## A table of electron affinity, ionisation energy, surface energy and band gap for films that contain germanium

We look at 10 films that contain germanium in this table. The columns hold the electron affinity, ionisation energy, surface energy and band gap. Every value was calculated with Quantum ESPRESSO using PBEsol.

```
crystal            crystal structure    film  electron affinity (eV)  ionisation energy (eV)  surface energy (J/m²)  band gap (eV)
Mg2Ge3O8(100)                   C2/m   9.7 Å                    2.26                     5.5                   0.85          3.271
NaTlGeF6(110)                  F-43m  11.7 Å                    2.37                     7.5                   0.23          5.163
Sc2HfGeO7(010)                    Cm   4.4 Å                    2.43                     5.8                   1.29          3.381
Li2ZnGeO4(010)                  C2/m   5.8 Å                    3.57                     6.3                   1.19          2.719
Ge4SnTe4S(11-20)                 R3m   8.4 Å                    4.07                     4.7                   0.33          0.622
Sc2GeTe2Se2(100)                Imm2   8.4 Å                    4.15                     4.6                   0.32          0.399
Ge2TeSe(11-20)                   R3m  10.1 Å                    4.27                     4.8                   0.39          0.533
Ca2Ge2Te3Se3(010)                 Cm   7.2 Å                    4.37                     4.9                   0.27          0.520
GeSn2N4(010)                  P2_1/m   6.6 Å                    5.46                     5.9                   1.64          0.409
ZrGeO4(100)                     Cmmm   9.8 Å                    6.92                     7.6                   1.00          0.651
```

The band gap and the electron affinity tend to move in opposite directions in this table. A crystal with a larger band gap will most often have a smaller electron affinity. A few may break the pattern. Here is a case that breaks the rule. ZrGeO4(100) has a band gap of 0.651 eV, Sc2GeTe2Se2(100) one of 0.399 eV. So the band gap is larger for ZrGeO4(100). Its electron affinity is 6.92 eV, though, and that is larger than 4.15 eV for Sc2GeTe2Se2(100). For NaTlGeF6(110) the band gap is 5.163 eV. No crystal in the table goes above that. For Sc2GeTe2Se2(100) it is 0.399 eV, and none goes below.